The values of volume per atom and density shown here for 15 elemental crystals were obtained from calculations with PBEsol+D3(BJ), run in the unnamed plane-wave code.

```
crystal        volume per atom (Å³)  density (g/cm³)
Pt (hcp)                       14.7            21.99
Ir (Cmmm)                      15.2            20.93
Hf (hcp)                       20.8            14.23
Rh (P6_3/mmc)                  13.2            12.96
Cu (Cmcm)                      11.3             9.31
Sn (I4/mmm)                    25.4             7.76
Sn (I4_1/amd)                  25.8             7.66
Ge (I4_1/amd)                  17.7             6.82
As (P2_1)                      20.0             6.21
I (Fmmm)                       34.0             6.19
Se (P3_121)                    22.4             5.85
Ge (P6_3/mmc)                  22.2             5.43
C (diamond)                     5.6             3.59
C (P6_3/mmc)                    5.6             3.58
C (P6/mmm)                      9.2             2.16
```

Knowing the density of a crystal in this set says little about its volume per atom. The density of a crystal follows from two quantities: the mean atomic mass and the volume per atom. Dividing the first, in u, by the second, in Å³, and multiplying by 1.6605 yields the density in g/cm³. Separating the table into crystals that contain carbon and those that do not gives mean densities of 3.11 g/cm³ for the 3 in the first group and 10.45 g/cm³ for the rest. For As and I, the density is nearly equal (6.21 g/cm³ against 6.19 g/cm³), whereas the volume per atom differs markedly (20.0 Å³ against 34.0 Å³).